### Crystals that contain silicon: densities of states near the Fermi level

For this table we took 9 crystals that contain silicon and ran RPBE calculations in PySCF 2.15.1 to get their densities of states near the Fermi level. The geometries came from an earlier relaxation with PBEsol. Mean atomic mass was taken straight from the formula rather than from the calculations.

\begin{tabular}{lrr}
\hline
crystal & mean atomic mass (u) & DOS within 0.2 eV of the Fermi level (states/eV per atom) \\
\hline
SiSn (Pmma) & 73.4 & 0.12 \\
PtSi (Pnma) & 111.6 & 0.23 \\
PdPtSi2 (Pmn2\_1) & 89.4 & 0.23 \\
Si5C3 (Pmm2) & 22.1 & 0.23 \\
Si5Pb3 (Pmm2) & 95.3 & 0.26 \\
NiSi2 (fluorite) & 38.3 & 0.29 \\
HfTa3Si4 (Pmmm) & 104.2 & 0.41 \\
HfTi3Si4 (Pmmm) & 54.3 & 0.52 \\
CoPtSi2 (P4/mmm) & 77.5 & 0.63 \\
\hline
\end{tabular}

CoPtSi2 stood out with the highest density of states near the Fermi level of the set, 0.63 states/eV per atom, and SiSn with the lowest density of states near the Fermi level, 0.12 states/eV per atom. Knowing the mean atomic mass of a crystal in this set told us little about its density of states near the Fermi level.